Calculated values only: maximum atomic spin moments of 13 crystals of space group R-3, obtained with CP2K at the LDA level. Before these calculations, all structures had been relaxed using PBEsol. No calculation lies behind the mean atomic mass. It is fixed by the composition in the formula.

| crystal | mean atomic mass (u) | max. spin moment of an atom (μB) |
|---|---|---|
| CoNiO3 | 33.12 | 0.0 |
| CuSnO3 | 46.05 | 0.6 |
| MnCoO3 | 32.37 | 2.9 |
| Cr2Se3 | 68.18 | 3.0 |
| Ti2AlFeO6 | 27.46 | 3.4 |
| La2TiFeO6 | 47.75 | 3.7 |
| La2MnFeO6 | 48.46 | 3.8 |
| La2AlFeO6 | 45.66 | 4.1 |
| La2InFeO6 | 54.45 | 4.1 |
| La2ScFeO6 | 47.46 | 4.1 |
| AlFeBi2O6 | 59.68 | 4.1 |
| Sc2AlFeO6 | 26.87 | 4.1 |
| MnSnO3 | 44.33 | 4.7 |

Between CoNiO3 (0.0 μB) and MnSnO3 (4.7 μB) lies the whole spread of maximum atomic spin moment in this table. Plotted against each other, maximum atomic spin moment and mean atomic mass show no clear pattern for these crystals. The 8 crystals that contain iron have a mean maximum atomic spin moment of 3.9 μB. The others average 2.2 μB.